Results for crystals that contain copper: maximum atomic spin moments

Using SIESTA, the maximum atomic spin moments of 7 crystals that contain copper were calculated with PBEsol. The results are tabulated below. Structural relaxation had been carried out separately, with r2SCAN, prior to these calculations. The mean atomic mass was obtained from the formula, not from the calculations.

| crystal | max. spin moment of an atom (μB) | mean atomic mass (u) |
|---|---|---|
| Al2CuO4 (Imma) | 0.58 | 25.93 |
| VMnCuF6 (P4_2nm) | 4.58 | 31.49 |
| Cu5As2O10 (P-1) | 0.01 | 36.92 |
| NiCuO2 (R-3m) | 0.78 | 38.56 |
| BaSrCu6O8 (Immm) | 0.02 | 45.89 |
| Fe4NiCu2Pt (Amm2) | 2.75 | 75.53 |
| FeNiCu5Pt (Amm2) | 3.00 | 78.42 |

- The mean atomic mass and the maximum atomic spin moment do not appear to be related in any clear way here.
- The maximum atomic spin moment ranges from 0.01 μB for Cu5As2O10 to 4.58 μB for VMnCuF6.
- Among the listed crystals, 4 contain oxygen. Their mean maximum atomic spin moment is 0.35 μB, compared with 3.44 μB for the rest.